The values of Young's modulus, minimum direct gap and transverse speed of sound in this table are calculated, not measured. They come from LDA runs in GPAW for 9 crystals of two elements.

| crystal | Young's modulus (GPa) | minimum direct gap (eV) | transverse speed of sound (km/s) |
|---|---|---|---|
| SnC7 (P-43m) | 528 | 1.44 | 6.355 |
| CaO (rock salt) | 212 | 3.86 | 4.938 |
| GaN (zinc blende) | 271 | 1.84 | 4.169 |
| SiGe (zinc blende) | 143 | 1.68 | 3.830 |
| SiGe2 (Pmn2_1) | 138 | 0.45 | 3.545 |
| CeO2 (fluorite) | 229 | 2.07 | 3.434 |
| SiGe3 (P-4m2) | 134 | 0.55 | 3.406 |
| NiAs2 (C2/c) | 138 | 0.52 | 2.800 |
| InP (zinc blende) | 89 | 0.60 | 2.647 |

Of all entries, SnC7 shows the highest transverse speed of sound (6.355 km/s). The lowest transverse speed of sound belongs to InP (2.647 km/s). Where the Young's modulus is higher, the transverse speed of sound is mostly higher too. Compare CeO2 with SiGe. The Young's modulus of CeO2 is higher, at 229 GPa versus 143 GPa. Its transverse speed of sound, at 3.434 km/s versus 3.830 km/s, is lower all the same.